Net spin moment per atom and density for crystals of space group C2/m

Listed: net spin moment per atom and density of 13 crystals of space group C2/m. All values were calculated with PBEsol in the unnamed code.

```
crystal     net moment per atom (μB)  density (g/cm³)
Ti2CrN3                        0.208            5.870
Mg2VO3                         0.000            4.382
Co4Ru                          0.992           10.239
Er2Si2O7                       0.545            5.924
Mn2As2O7                       0.909            4.490
CoCu4                          0.283            9.352
CrCo2Pd3O6                     0.246            7.834
Ti4CrMoN6                      0.181            6.343
Mn2CuIr                        0.000           12.331
Cr2CoSe4                       0.987            6.606
VCr2As2I2                      1.262            5.919
Sr4CoSbO8                      0.053            5.796
Cd13Fe                         0.132            9.025
```

The density ranges from 4.382 g/cm³ for Mg2VO3 to 12.331 g/cm³ for Mn2CuIr. No tendency linking the density to the net spin moment per atom can be made out from these values. Mean density: 5.685 g/cm³ for the 5 crystals that contain oxygen, 8.211 g/cm³ for all others. Co4Ru and Cr2CoSe4 have nearly the same net spin moment per atom (0.992 μB and 0.987 μB) but clearly different densities (10.239 g/cm³ and 6.606 g/cm³).

Whether each of these crystals can actually be made is not established by such calculations, and some are known only on paper.